This table reports the formation energy, volume per atom and lattice parameter c of 18 crystals of space group P4/mcc that contain phosphorus, calculated with PBE using VASP 6.6.1. The mean atomic mass is not a calculated result but follows directly from the chemical formula.

```
crystal,formation energy (eV/atom),mean atomic mass (u),volume per atom (Å³),c (Å)
Tb4CoP,-0.482,120.9,24.06,6.288
Lu4NiP,-0.595,131.6,22.30,6.150
Sc4CoP,-0.591,45.0,18.99,5.614
Zr4MnP,-0.510,75.1,18.99,5.481
Zr4FeP,-0.564,75.3,18.73,5.539
Zr4CoP,-0.639,75.8,18.57,5.416
Hf4FeP,-0.556,133.5,18.16,5.484
Hf4NiP,-0.651,133.9,17.92,5.226
Nb4FeP,-0.388,76.4,15.96,5.115
Nb4NiP,-0.452,76.9,15.86,5.011
Ta4FeP,-0.418,135.1,15.82,5.085
Ta4CoP,-0.474,135.6,15.69,4.981
Ta4NiP,-0.465,135.6,15.66,4.958
CoW4P,-0.114,137.5,14.17,4.924
NiMo4P,-0.191,78.9,14.11,4.968
V4CoP,-0.387,48.9,12.70,4.712
Cr4NiP,-0.069,49.6,11.50,4.633
Mn4CoP,-0.068,51.6,10.85,4.552
```

Crystals with a larger volume per atom tend to have a larger lattice parameter c as well. One deviation concerns Zr4MnP and Zr4FeP, where the volume per atom is larger for Zr4MnP (18.99 Å³, compared with 18.73 Å³ for Zr4FeP) but the lattice parameter c of Zr4MnP (5.481 Å) is smaller than that of Zr4FeP (5.539 Å). Among these crystals, Tb4CoP has the largest volume per atom, 24.06 Å³, and Mn4CoP the smallest volume per atom, 10.85 Å³.